Maximum shift of a host atom, outward shift of the neighbours and defect formation energy across cadmium vacancies

The table below gives maximum shift of a host atom, outward shift of the neighbours and defect formation energy for 8 cadmium vacancies, all calculated with r2SCAN using the unnamed code.

```
crystal     crystal structure                                                                 defect  max. shift of a host atom (Å)  mean outward shift of neighbours (Å)  defect formation energy (eV)
RbCd4As3                 R-3m                             Cd vacancy (3-fold site), cell of 31 atoms                           0.29                                −0.058                          2.09
ZnCd3HgSe5                 Cm                             Cd vacancy (site 2 of 4), cell of 39 atoms                           0.31                                −0.241                          3.46
Cd3Se2S                    Cm                             Cd vacancy (site 6 of 6), cell of 35 atoms                           0.20                                −0.088                          4.12
ZnCd3S4                 P-43m                                           Cd vacancy, cell of 31 atoms                           0.13                                −0.102                          4.49
MgCd5S6                  P3m1                             Cd vacancy (site 5 of 5), cell of 47 atoms                           0.19                                −0.083                          4.78
Zn2CdO3                Cmc2_1                                           Cd vacancy, cell of 23 atoms                           0.41                                 0.118                          5.00
Zn3CdO4                  P3m1                             Cd vacancy (site 2 of 2), cell of 47 atoms                           0.19                                 0.029                          5.00
ZnCdO2                     Cm  Cd vacancy, +3% biaxial strain in the (10-10) plane, cell of 35 atoms                           0.27                                 0.153                          5.11
```

The largest outward shift of the neighbours in the table belongs to the Cd vacancy in ZnCdO2 (0.153 Å), the smallest to the Cd vacancy in ZnCd3HgSe5 (−0.241 Å). As a rule, the higher the defect formation energy, the larger the outward shift of the neighbours, although the trend is not strict.

The Cd vacancy in ZnCd3S4 does not fit the trend. Compared with the Cd vacancy in RbCd4As3, its defect formation energy is higher (4.49 eV against 2.09 eV), while its outward shift of the neighbours is smaller (−0.102 Å against −0.058 Å). Of the entries, 3 contain oxygen. Their mean outward shift of the neighbours is 0.100 Å, while the other crystals come to −0.114 Å. The defect energies assume neutral defects and atoms taken from or given to the pure elements.